**Table of defect formation energy and maximum atomic spin moment for point defects in crystals that contain indium**

The table below gives defect formation energy and maximum atomic spin moment for 8 point defects in crystals that contain indium, all calculated with PBEsol using ABINIT.

\begin{tabular}{lrrrr}
\hline
crystal & crystal structure & defect & defect formation energy (eV) & max. spin moment of an atom (μB) \\
\hline
Al2GaInO6 & R3 & Al vacancy (site 2 of 2), cell of 39 atoms & 11.86 & 0.40 \\
GaInO3 & Cm & In vacancy (4-fold site), cell of 29 atoms & 7.96 & 0.61 \\
AlInO3 & P6\_3/mmc & Al vacancy, cell of 29 atoms & 12.05 & 0.53 \\
InAlN2 & P3m1 & N interstitial, cell of 37 atoms & 2.90 & 0.36 \\
ScGa2InO6 & R3 & Sc vacancy, cell of 39 atoms & 13.18 & 0.35 \\
AlGa4InN6 & Cm & N interstitial, cell of 37 atoms & 3.77 & 0.50 \\
Al2InP3 & Imm2 & P vacancy (next to 2 Al and 2 In), cell of 29 atoms & 3.05 & 0.04 \\
AlIn3O6 & R3 & In vacancy (site 3 of 3), cell of 39 atoms & 8.04 & 0.34 \\
\hline
\end{tabular}

Defect formation energy ranges from 2.90 eV for the N interstitial in InAlN2 up to 13.18 eV for the Sc vacancy in ScGa2InO6. I see no clear relation between defect formation energy and maximum atomic spin moment in this table. With almost equal defect formation energies, 7.96 eV for the In vacancy in GaInO3 and 8.04 eV for the In vacancy in AlIn3O6, the two still differ clearly in maximum atomic spin moment: 0.61 μB against 0.34 μB.

For the defects, I used the neutral state and the pure elements as the source and sink of atoms.